We report the maximum zone-centre phonon frequency without LO shift, longitudinal speed of sound and elastic constant C44 of 13 crystals of space group P4/mmm that contain oxygen. Each value was calculated with PBE, as implemented in the unnamed code.

\begin{tabular}{lrrr}
\hline
crystal & max. phonon at Γ, no LO shift (cm⁻¹) & longitudinal speed of sound (km/s) & C44 (GPa) \\
\hline
CaHfAl2O6 & 807.0 & 7.78 & 135 \\
HfAl2PbO6 & 818.1 & 6.39 & 130 \\
K2TaVO6 & 745.4 & 7.82 & 106 \\
KLaSn2O6 & 698.1 & 6.41 & 75 \\
KLaHf2O6 & 750.3 & 6.17 & 74 \\
KLaZr2O6 & 729.9 & 7.09 & 68 \\
LiTi2BiO6 & 758.9 & 6.93 & 61 \\
BaSnSO2 & 435.5 & 5.32 & 39 \\
BaSrPb2O6 & 600.2 & 4.76 & 38 \\
YCd4AsO4 & 444.2 & 4.40 & 30 \\
YCd4PO4 & 446.4 & 4.64 & 29 \\
BaSnSeO2 & 359.1 & 4.75 & 28 \\
YCd4BiO4 & 444.6 & 3.70 & 27 \\
\hline
\end{tabular}

- The maximum zone-centre phonon frequency without LO shift is highest for HfAl2PbO6 (818.1 cm⁻¹) and lowest for BaSnSeO2 (359.1 cm⁻¹).
- Where the elastic constant C44 is higher, the maximum zone-centre phonon frequency without LO shift is usually higher too.
- The trend does not hold for KLaSn2O6 and LiTi2BiO6. Although the elastic constant C44 of KLaSn2O6 is higher (75 GPa compared with 61 GPa), its maximum zone-centre phonon frequency without LO shift is lower, at 698.1 cm⁻¹ against 758.9 cm⁻¹.